The table lists surface energy and mean nearest-neighbour distance for 15 films with (11-20) faces that contain arsenic, all calculated with MACE-MPA-0 in MACE.

| crystal | crystal structure | film | surface energy (J/m²) | mean nearest-neighbour distance (Å) |
|---|---|---|---|---|
| Hg2AsI(11-20) | R3m | 9.0 Å | 0.04 | 2.6298 |
| Tl3AsSe3(11-20) | R3m | 9.8 Å | 0.19 | 2.7061 |
| Li2AlAuAs2(11-20) | R3m | 8.5 Å | 0.27 | 2.5128 |
| Ga2SbAs(11-20) | P3m1 | 4.2 Å | 0.39 | 2.5009 |
| Ga2InSbAs2(11-20) | P3m1 | 4.3 Å | 0.40 | 2.5148 |
| Al3In2Sb4As(11-20) | R3m | 6.7 Å | 0.40 | 2.6436 |
| Ga2InAs3(11-20) | P3m1 | 8.4 Å | 0.47 | 2.5006 |
| GaIn2As2P(11-20) | P3m1 | 8.3 Å | 0.49 | 2.5152 |
| SrZn2SbAs(11-20) | P3m1 | 6.5 Å | 0.51 | 2.6877 |
| Al3SbAsP(11-20) | P3m1 | 4.1 Å | 0.51 | 2.4091 |
| AlBSbAs(11-20) | R3m | 3.9 Å | 0.52 | 2.1571 |
| Al5As4P(11-20) | R3m | 8.0 Å | 0.66 | 2.4138 |
| PbSbAsO6(11-20) | P312 | 10.3 Å | 0.70 | 1.9309 |
| AlGa2AsP2(11-20) | P3m1 | 5.9 Å | 0.71 | 2.3517 |
| SrAs2O6(11-20) | P-31m | 4.9 Å | 0.71 | 1.8429 |

Similar surface energy does not mean similar mean nearest-neighbour distance here. PbSbAsO6(11-20) (0.70 J/m²) and AlGa2AsP2(11-20) (0.71 J/m²) reach 1.9309 Å and 2.3517 Å respectively. Sorting by surface energy roughly reverses the order by mean nearest-neighbour distance, with a higher surface energy usually meaning a smaller mean nearest-neighbour distance. Compared with Ga2SbAs(11-20), SrZn2SbAs(11-20) has a higher surface energy, 0.51 J/m² against 0.39 J/m², and nevertheless a larger mean nearest-neighbour distance, 2.6877 Å against 2.5009 Å. Among the 4 crystals that contain phosphorus, the mean surface energy comes to 0.59 J/m², while the others have a mean of 0.42 J/m².